## Table of change in volume per atom and distance to the site's neighbours: aluminium-doped crystals

Below are change in volume per atom and distance to the site's neighbours for 8 aluminium-doped crystals. The values come from PET-MAD-S 1.6 calculations run in UPET 0.3.1.

\begin{tabular}{lrrrr}
\hline
crystal & crystal structure & defect & change in volume (\%) & mean distance to neighbours (Å) \\
\hline
Si3GeO8 & Cmmm & Al-doped, cell of 24 atoms & 2.21 & 1.87 \\
SiSnC2 & R3m & Al-doped, cell of 28 atoms & 1.15 & 2.08 \\
SiGe & wurtzite & Al-doped, cell of 36 atoms & 0.64 & 2.44 \\
Zn8Ag5 & I-43m & Al-doped, cell of 26 atoms & 0.34 & 2.85 \\
SiGe11 & Cm & Al-doped, cell of 24 atoms & 0.22 & 2.44 \\
Mg2Cd4TeSe5 & P3m1 & Al-doped, cell of 48 atoms & -0.44 & 2.52 \\
SiGe4Sn3 & Cm & Al-doped, cell of 32 atoms & -1.56 & 2.53 \\
SnPb2TeSe2 & C2/m & Al-doped, cell of 30 atoms & -1.70 & 2.75 \\
\hline
\end{tabular}

As a rule, where the change in volume per atom is larger, the distance to the site's neighbours is smaller. Against the trend, Al-doped Zn8Ag5 has a larger change in volume per atom than Al-doped Mg2Cd4TeSe5, 0.34 % against -0.44 %, and a distance to the site's neighbours that is larger, 2.85 Å against 2.52 Å.